### Table of volume per atom and density for crystals that contain carbon

Using VASP with PBE, we computed volume per atom and density for 10 crystals that contain carbon. The values follow. Mean atomic masses come directly from the formulas, not from the calculations.

| crystal | structure | mean atomic mass (u) | volume per atom (Å³) | density (g/cm³) |
|---|---|---|---|---|
| Zr2C | Fmmm | 64.82 | 16.88 | 6.4 |
| Tm2MgC2 | P6mm | 77.24 | 21.06 | 6.1 |
| MnC2 | cubic Laves | 26.32 | 8.15 | 5.4 |
| ZrC | Cc | 51.62 | 16.46 | 5.2 |
| SrTiC | P-6m2 | 49.17 | 19.76 | 4.1 |
| Si2GeC3 | P4/mmm | 27.47 | 11.58 | 3.9 |
| SrTiC2 | P6/mmm | 39.88 | 19.04 | 3.5 |
| SiC7 | P1 | 14.02 | 6.91 | 3.4 |
| SiC | Cmm2 | 20.05 | 10.50 | 3.2 |
| CsC2 | P3_121 | 52.31 | 33.37 | 2.6 |

The largest volume per atom belongs to CsC2 (33.37 Å³), the smallest to SiC7 (6.91 Å³). Crystals whose mean atomic mass is higher tend to have a larger volume per atom as well. This does not hold for Zr2C and SrTiC. Although Zr2C has the higher mean atomic mass (64.82 u against 49.17 u), its volume per atom of 16.88 Å³ is smaller than the 19.76 Å³ of SrTiC. ZrC and CsC2 have nearly the same mean atomic mass (51.62 u, 52.31 u) but clearly different volumes per atom (16.46 Å³, 33.37 Å³).